Films that contain tellurium: calculated band gap and ionisation energy

The table lists the band gap and ionisation energy of 11 films that contain tellurium. We calculate all values with HISS in the unnamed plane-wave code. A preceding relaxation with HSE06 provides the crystal structures used here.

| crystal | crystal structure | film | band gap (eV) | ionisation energy (eV) |
|---|---|---|---|---|
| Ga2In2Te5S(010) | Cm | 4.2 Å | 2.282 | 6.36 |
| Sc2TeS2(010) | Immm | 10.1 Å | 2.513 | 6.26 |
| Pb5Te3Se2(11-20) | R-3m | 8.9 Å | 1.609 | 5.22 |
| TeO2(100) | P2_12_12_1 | 8.6 Å | 4.322 | 7.89 |
| Ga2GeTe(110) | I-42d | 16.8 Å | 1.319 | 5.13 |
| ZnTe(11-20) | P6_422 | 7.1 Å | 1.550 | 5.42 |
| Ag2GeTeS2(100) | Imm2 | 4.1 Å | 2.683 | 6.20 |
| Sn2Te5(100) | C2/m | 17.5 Å | 1.398 | 5.15 |
| In2GeTe(110) | I-42d | 9.0 Å | 1.460 | 5.10 |
| Mg2CdHgTe4(11-20) | P3m1 | 6.9 Å | 2.824 | 6.16 |
| MgHgTe2(110) | I-42d | 6.8 Å | 2.534 | 6.02 |

- A larger band gap mostly goes with a higher ionisation energy in this set.
- One exception is Mg2CdHgTe4(11-20): its band gap is larger than that of Ga2In2Te5S(010) (2.824 eV against 2.282 eV), yet its ionisation energy is lower (6.16 eV against 6.36 eV).
- With 7.89 eV, TeO2(100) reaches the highest ionisation energy of the set. In2GeTe(110) marks the other end with 5.10 eV.